Crystals of space group Cm: calculated bulk modulus and maximum zone-centre phonon frequency without LO shift

The bulk modulus and maximum zone-centre phonon frequency without LO shift in this table belong to 9 crystals of space group Cm and result from calculations with PET-OMat-S in UPET 0.3.1.

\begin{tabular}{lrr}
\hline
crystal & bulk modulus (GPa) & max. phonon at Γ, no LO shift (cm⁻¹) \\
\hline
AlB3AsN3 & 144 & 1360 \\
HfIn2GeO7 & 117 & 918 \\
Si5GeC4 & 157 & 886 \\
Si10GeC & 90 & 623 \\
Al2Ga3Sb3P2 & 56 & 390 \\
Mg5SeS4 & 52 & 359 \\
Mg3Cd3SeS5 & 52 & 348 \\
SrMg2Al2 & 36 & 333 \\
MgNiSe2 & 48 & 296 \\
\hline
\end{tabular}

As the maximum zone-centre phonon frequency without LO shift rises, the bulk modulus tends to rise too. AlB3AsN3 does not fit this tendency: its maximum zone-centre phonon frequency without LO shift is higher than that of Si5GeC4 (1360 cm⁻¹ against 886 cm⁻¹), yet its bulk modulus is lower, 144 GPa against 157 GPa. Split the table into the 4 crystals that contain magnesium and the rest. The mean maximum zone-centre phonon frequency without LO shift is 334 cm⁻¹ in the first group and 835 cm⁻¹ in the second.

Calculations like these leave open whether every crystal in the list can be made, and some of them exist only on paper.